**Calculated mean nearest-neighbour distance and density of crystals of space group P3m1**

With SevenNet-l3i5+D3(BJ) in SevenNet 0.13.0, the mean nearest-neighbour distance and density were calculated for 8 crystals of space group P3m1, and the table collects the results. Only the mean atomic mass is taken directly from the formula.

| crystal | mean nearest-neighbour distance (Å) | mean atomic mass (u) | density (g/cm³) |
|---|---|---|---|
| In4TeSeS2 | 2.65 | 91 | 5.14 |
| GaInAs2 | 2.52 | 84 | 5.39 |
| GaInP2 | 2.41 | 62 | 4.49 |
| Zn4CdS5 | 2.35 | 53 | 4.31 |
| GaInN2 | 2.00 | 53 | 6.49 |
| Mg2SeS | 2.47 | 40 | 2.76 |
| Al3AsP2 | 2.37 | 36 | 2.88 |
| MgGeN2 | 1.88 | 31 | 4.32 |

In the table, the largest mean nearest-neighbour distance belongs to In4TeSeS2 (2.65 Å) and the smallest mean nearest-neighbour distance to MgGeN2 (1.88 Å). Where the mean nearest-neighbour distance is larger, the mean atomic mass is mostly higher too. The tendency does not hold for Al3AsP2 and GaInN2: the mean nearest-neighbour distance of Al3AsP2 is larger (2.37 Å against 2.00 Å), but its mean atomic mass, 36 u, is lower than that of GaInN2, 53 u. The series GaInN2 2.00 Å, GaInP2 2.41 Å, GaInAs2 2.52 Å changes one element down a group, and the mean nearest-neighbour distance increases at each step.